Crystals that contain hafnium: minimum optical phonon frequency, density of states near the Fermi level and maximum zone-centre phonon frequency without LO shift

Below are 10 crystals that contain hafnium. For each, the table gives minimum optical phonon frequency, density of states near the Fermi level and maximum zone-centre phonon frequency without LO shift, calculated with optB88-vdW in CP2K.

| crystal | structure | min. optical phonon at Γ (cm⁻¹) | DOS within 0.2 eV of the Fermi level (states/eV per atom) | max. phonon at Γ, no LO shift (cm⁻¹) |
|---|---|---|---|---|
| Hf2Rh | I4/mcm | 81.8 | 1.25 | 218 |
| HfVN2 | P-6m2 | 147.3 | 0.47 | 639 |
| HfSi | Cmmm | 98.0 | 0.45 | 313 |
| HfTiNbN3 | P3m1 | 120.8 | 0.41 | 550 |
| Hf2Au | I4/mmm | 76.7 | 0.37 | 160 |
| HfWN2 | P-6m2 | 95.8 | 0.27 | 602 |
| HfTe2 | CdI2 type | 93.8 | 0.21 | 165 |
| HfB2 | P6/mmm | 431.0 | 0.10 | 785 |
| HfTeSe | C2/m | 54.7 | 0.08 | 201 |
| HfS | WC type | 297.1 | 0.07 | 306 |

The highest density of states near the Fermi level belongs to Hf2Rh (1.25 states/eV per atom). The lowest density of states near the Fermi level belongs to HfS (0.07 states/eV per atom). Knowing the density of states near the Fermi level of a crystal here does not help predict its maximum zone-centre phonon frequency without LO shift.